# Calculated band gap and effective hole mass of crystals of three elements

Here we turn to 10 crystals of three elements, whose band gap and effective hole mass were calculated with r2SCAN. All calculations were made in VASP 6.6.1, and the table below sets out the results.

```
crystal,structure,band gap (eV),hole mass (mₑ)
TiGe3O8,P2/m,1.84,1.46
LaGdO3,P3m1,4.22,1.28
CsNbO3,Amm2,4.14,2.69
TiSnO3,I4/m,1.51,0.78
CsLi2Sb,Heusler,1.13,0.26
InPbI3,Cmcm,2.21,1.07
ZrRhAs,half-Heusler,1.47,0.33
ZnBe2H6,C222,5.68,1.11
LuAgSe2,P2_12_12_1,1.60,0.58
GaSb4As5,Cm,0.88,0.40
```

A larger band gap mostly goes together with a larger effective hole mass in this table, although some crystals depart from this. ZnBe2H6 is an exception: its band gap is larger than that of TiGe3O8 (5.68 eV against 1.84 eV), yet its effective hole mass is smaller, 1.11 mₑ against 1.46 mₑ. The effective hole mass spans a range from 0.26 mₑ for CsLi2Sb up to 2.69 mₑ for CsNbO3.